Table of band gap and electron affinity for films that contain antimony

Here we collect the band gap and electron affinity of 7 films that contain antimony. The values come from calculations with HSE06@PBE, run in GPAW 26.7.0. A separate relaxation with PBEsol gave the crystal structures used here.

| crystal | crystal structure | film | band gap (eV) | electron affinity (eV) |
|---|---|---|---|---|
| ZnSnSbP(110) | – | 9 Å, P at the surface | 0.75 | 4.4 |
| Ir2SbAsS2(001) | P2_1 | 11.8 Å | 1.01 | 4.4 |
| Al2GaSb3(100) | Imm2 | 8.7 Å | 1.21 | 3.8 |
| AlGa3SbAs3(010) | Cm | 8.2 Å | 1.47 | 3.8 |
| AlSb(10-10) | wurtzite | 7.5 Å | 1.64 | 3.6 |
| Bi3SbTe3S3(010) | Cm | 4.2 Å | 2.40 | 3.2 |
| Li3Sb(110) | Fm-3m | 9.2 Å | 1.40 | 2.6 |

The electron affinity and the band gap tend to move in opposite directions. A larger electron affinity usually goes with a smaller band gap. An exception is AlSb(10-10). Its electron affinity of 3.6 eV is larger than the 2.6 eV of Li3Sb(110). Its band gap of 1.64 eV is larger than the 1.40 eV of Li3Sb(110).